## Computed maximum atomic spin moments for a set of crystals that contain oxygen

The following table holds results for 15 crystals that contain oxygen, namely their maximum atomic spin moments. These were computed with PBE in CP2K. The crystal structures used here were relaxed beforehand with PBEsol. The mean atomic mass follows from the formula of each crystal, so it is known before any calculation is run.

| crystal | mean atomic mass (u) | max. spin moment of an atom (μB) |
|---|---|---|
| MnN2O6 (Pa-3) | 19.88 | 4.837 |
| LiMg14FeO16 (P4/mmm) | 20.59 | 4.159 |
| AlFeAs2O6 (R3m) | 32.87 | 4.143 |
| MnSeO4 (Cmcm) | 32.98 | 4.930 |
| CrGaO3 (R32) | 33.94 | 2.945 |
| SrCaMn2O5 (Pmmm) | 35.29 | 3.287 |
| YMnO3 (P6_3/mmc) | 38.37 | 3.934 |
| TiAl2BiO6 (R3) | 40.68 | 1.039 |
| Mg2TaMoO6 (R3) | 42.15 | 0.000 |
| Sr3LiRuO6 (R-3c) | 42.44 | 0.069 |
| Nb2MoSnO8 (Immm) | 44.04 | 0.000 |
| Sr2CoTeO6 (I4/m) | 45.78 | 2.662 |
| CrRh2O4 (spinel) | 45.97 | 0.000 |
| W2MoSnO8 (Immm) | 59.19 | 0.000 |
| SrRu2PbO6 (Fm-3m) | 59.30 | 0.000 |

The crystals Sr2CoTeO6 and CrRh2O4 have nearly the same mean atomic mass, 45.78 u and 45.97 u, but clearly different values of the maximum atomic spin moment, 2.662 μB and 0.000 μB. The maximum atomic spin moment mostly runs against the mean atomic mass, so that a higher mean atomic mass tends to come with a smaller maximum atomic spin moment. One exception is Sr2CoTeO6 compared with Mg2TaMoO6: its mean atomic mass is higher, 45.78 u against 42.15 u, but its maximum atomic spin moment of 2.662 μB is larger than the 0.000 μB of Mg2TaMoO6. A further exception concerns MnSeO4 and LiMg14FeO16. MnSeO4 has the higher mean atomic mass of the two (32.98 u against 20.59 u), yet its maximum atomic spin moment of 4.930 μB is larger than the 4.159 μB of LiMg14FeO16. The 4 crystals that contain manganese have a mean maximum atomic spin moment of 4.247 μB, against 1.365 μB for the rest.